## Calculated effective electron mass and formation energy of crystals that contain phosphorus

In this round I calculated effective electron mass and formation energy for 13 crystals that contain phosphorus using Quantum ESPRESSO 7.5 with PBEsol, and I list the values here.

| crystal | structure | electron mass (mₑ) | formation energy (eV/atom) |
|---|---|---|---|
| Ca3AsPO8 | R3m | 0.506 | -2.61 |
| LiCrPO4 | I-4 | 2.279 | -2.05 |
| InPO4 | P3_121 | 0.487 | -2.03 |
| Mg3PCl3 | Pm-3m | 0.346 | -1.44 |
| Al4PN3 | Pm | 0.247 | -1.06 |
| BaPTe3 | P2_1/c | 0.457 | -0.69 |
| Al5P4N | Imm2 | 0.410 | -0.64 |
| Al2AsP | F-43m | 0.310 | -0.50 |
| GaAlP2 | R3m | 0.253 | -0.49 |
| GaP | wurtzite | 0.177 | -0.40 |
| Al2GaIn2P5 | Cm | 0.339 | -0.38 |
| Ga3InP4 | P3m1 | 0.163 | -0.32 |
| Ga2BP3 | P3m1 | 0.365 | -0.20 |

As far as I can see, the effective electron mass tends to run against the formation energy: where the formation energy is higher, the effective electron mass is usually smaller. The trend fails for Ga2BP3 and Al4PN3. Ga2BP3 leads in formation energy, -0.20 eV/atom to -1.06 eV/atom, and yet its effective electron mass of 0.365 mₑ is larger than the 0.247 mₑ of Al4PN3. I compared LiCrPO4 and InPO4, whose formation energy is almost the same at -2.05 eV/atom and -2.03 eV/atom. Their effective electron mass, however, is clearly different, 2.279 mₑ for the first and 0.487 mₑ for the second. I should add that these calculations say nothing about whether every one of these crystals can be made. Some exist only on paper.